## A table of films with (001) faces that contain oxygen with their minimum direct gap, electron affinity and ionisation energy

The table lists 7 films with (001) faces that contain oxygen with their minimum direct gap, electron affinity and ionisation energy, calculated with WC in GPAW. The structures used here had first been relaxed with r2SCAN.

```
crystal	crystal structure	film	minimum direct gap (eV)	electron affinity (eV)	ionisation energy (eV)
BeO(001)	P4_2/mnm	8.1 Å	6.00	0.774	6.77
GeO2(001)	P4_12_12	18.0 Å	2.25	5.753	7.99
MgGeO3(001)	Pnma	5.0 Å	2.48	3.847	6.17
CsReO4(001)	I4_1/amd	14.7 Å	4.19	3.206	7.37
ZrTiO4(001)	P2_1	15.3 Å	2.53	1.421	3.95
TiO2(001)	Pnma	13.6 Å	2.61	4.122	6.58
YAsO4(001)	I4_1/a	11.1 Å	3.90	3.474	7.35
```

Among these crystals, BeO(001) has the smallest electron affinity, 0.774 eV, while that of GeO2(001) is largest, 5.753 eV. A larger minimum direct gap tends to go with a smaller electron affinity in this table. For YAsO4(001) and ZrTiO4(001), the minimum direct gap is 3.90 eV and 2.53 eV, and the electron affinity is 3.474 eV and 1.421 eV. Here the crystal with the larger minimum direct gap has the larger electron affinity, against the tendency.